A table of band gaps for crystals that contain aluminium

This table gives calculated values of band gaps for 11 crystals that contain aluminium. The calculations were done with PBEsol in ABINIT 10.8.3. Only the mean atomic mass column was not calculated in this way: it is taken from the formula.

| crystal | structure | band gap (eV) | mean atomic mass (u) |
|---|---|---|---|
| AlBSb2 | R3m | 0.00 | 70.3 |
| AlGaInSb3 | Imm2 | 0.18 | 96.1 |
| Al3BAs4 | R3m | 0.36 | 48.9 |
| AlGa6As5P2 | R3m | 0.74 | 63.0 |
| BaZrAl2O6 | P4/mmm | 1.70 | 37.9 |
| AlGaHgS4 | P2 | 1.84 | 60.8 |
| Al2Ga9InN12 | P31m | 1.99 | 40.2 |
| Al4GaInN6 | Cm | 2.29 | 31.4 |
| Al7GaN8 | P4/mmm | 2.76 | 23.2 |
| TaAlO4 | Pbcn | 3.31 | 45.3 |
| Al2O3 | Cmcm | 4.50 | 20.4 |

Broadly speaking, where the band gap is larger, the mean atomic mass is lower. Compared with BaZrAl2O6, TaAlO4 has the larger band gap (3.31 eV against 1.70 eV), yet its mean atomic mass of 45.3 u is higher than the 37.9 u of BaZrAl2O6. Of the crystals in the table, Al2O3 has the largest band gap, at 4.50 eV, and AlBSb2 has the smallest, at 0.00 eV. If we pick out the 3 crystals that contain oxygen, their average band gap is 3.17 eV. For the others, it is 1.27 eV.